# Films with (110) faces and their band gap and mean nearest-neighbour distance

Here you find calculated band gap and mean nearest-neighbour distance for 8 films with (110) faces. The method is PBE+D3(BJ), and the program is CP2K 2026.2.

```
crystal        crystal structure                     film  band gap (eV)  mean nearest-neighbour distance (Å)
Ca(110)                      fcc                   13.5 Å            0.0                               3.8415
Al(110)                      fcc                    5.7 Å            0.0                               2.7750
InAs(110)            zinc blende                    6.5 Å            0.5                               2.6595
CuTe(110)              rock salt                    7.6 Å            0.0                               2.6568
CuI(110)             zinc blende                    6.3 Å            0.9                               2.5750
Ga5As2P3(110)                  –  10 Å, As at the surface            0.8                               2.3556
GaP(110)                       –   10 Å, P at the surface            1.0                               2.3432
LiGaO2(110)               P4/mmm                    4.2 Å            1.2                               1.9779
```

Crystals with a larger mean nearest-neighbour distance tend to have a smaller band gap. Take InAs(110) and CuTe(110). The mean nearest-neighbour distance of InAs(110) is larger (2.6595 Å vs. 2.6568 Å), but its band gap is larger (0.5 eV vs. 0.0 eV). This goes against the trend.